Films with (001) faces that contain oxygen: band gap and electron affinity

We look at 9 films with (001) faces that contain oxygen. Their band gap and electron affinity were calculated with LDA. The code was Quantum ESPRESSO. The structures used here come from an earlier relaxation with r2SCAN.

```
crystal,crystal structure,film,band gap (eV),electron affinity (eV)
CaSO4(001),Cmcm,7.0 Å,5.44,2.0
ZrGeO4(001),I4_1/a,10.5 Å,3.80,4.0
LiScO2(001),P4_12_12,9.9 Å,3.43,1.9
Al2Ge2O7(001),C2/c,13.7 Å,3.39,4.7
BaGeO3(001),P2_12_12_1,19.3 Å,3.32,2.2
TaAlO4(001),P2/c,9.8 Å,2.94,4.1
SiGeO4(001),P-42_1m,5.6 Å,2.92,5.4
GeO2(001),P4_12_12,10.8 Å,2.12,6.1
SnO2(001),Fd-3m,8.9 Å,1.12,5.5
```

There is a tendency here. A larger band gap mostly means a smaller electron affinity. Compare CaSO4(001) with LiScO2(001). CaSO4(001) has the larger band gap: 5.44 eV against 3.43 eV. Its electron affinity is larger, though: 2.0 eV against 1.9 eV.